This table contains 8 crystals that contain titanium. Their volume per atom and density were not taken from experiment but calculated with PET-OMAD-S+D3(BJ) in UPET. Unlike the other columns, the mean atomic mass is determined by the composition alone and does not come from the calculations.

| crystal | structure | volume per atom (Å³) | mean atomic mass (u) | density (g/cm³) |
|---|---|---|---|---|
| Ti2Pt2SiGe | P-4m2 | 16.4 | 97.8 | 9.876 |
| ZrHf2TiO8 | Pm | 10.8 | 52.0 | 7.974 |
| HfTiO4 | I-4m2 | 12.4 | 48.4 | 6.480 |
| BaTiO3 | C222_1 | 12.7 | 46.6 | 6.093 |
| SrTiO3 | I4/mcm | 11.5 | 36.7 | 5.297 |
| SrTiO3 | cubic perovskite | 11.5 | 36.7 | 5.285 |
| TiGe3O8 | C2/m | 9.5 | 32.8 | 5.720 |
| TiO2 | rutile | 10.2 | 26.6 | 4.352 |

The mean atomic mass and the volume per atom largely increase together: the larger the volume per atom, the higher the mean atomic mass in most cases. One deviation is found for BaTiO3 and ZrHf2TiO8. The volume per atom is 12.7 Å³ for BaTiO3 and 10.8 Å³ for ZrHf2TiO8, while the mean atomic mass is 46.6 u and 52.0 u, so the mean atomic mass of BaTiO3 is lower despite its larger volume per atom. The largest volume per atom in the table is found for Ti2Pt2SiGe (16.4 Å³), the smallest for TiGe3O8 (9.5 Å³).